## Ionisation energy, minimum direct gap and surface energy across films that contain oxygen

The table below has 8 films that contain oxygen in it. The columns are ionisation energy, minimum direct gap and surface energy. None of it is measured. It all comes from PBEsol runs in VASP.

```
crystal       crystal structure    film  ionisation energy (eV)  minimum direct gap (eV)  surface energy (J/m²)
MgZn2O3(001)               Immm  13.5 Å                    5.79                     0.88                    1.7
AlGaO3(110)                C2/m   8.7 Å                    6.77                     2.66                    1.7
PbO2(001)                rutile   5.1 Å                    6.33                     0.43                    1.4
Ga2O3(0001)                R-3c  11.2 Å                    6.92                     2.83                    1.1
MgZnO2(110)              P4/mmm   4.2 Å                    4.62                     2.62                    0.9
V2O5(010)                  Pmmn  11.6 Å                    6.66                     1.67                    0.7
BiVO4(100)             I4_1/amd   3.7 Å                    7.42                     3.23                    0.4
NaClO3(001)              P2_1/m  12.4 Å                    6.76                     5.03                    0.1
```

- The ionisation energy runs from 4.62 eV for MgZnO2(110) up to 7.42 eV for BiVO4(100).
- Put the ionisation energy next to the minimum direct gap. Mostly, when one goes up, so does the other.
- But look at PbO2(001) and MgZnO2(110). PbO2(001) has the higher ionisation energy, 6.33 eV against 4.62 eV. Yet its minimum direct gap is smaller: 0.43 eV against 2.62 eV.
- Here's a pair worth a look. Ionisation energy: 6.77 eV for AlGaO3(110), 6.76 eV for NaClO3(001). Close. Minimum direct gap: 2.66 eV and 5.03 eV. Not close.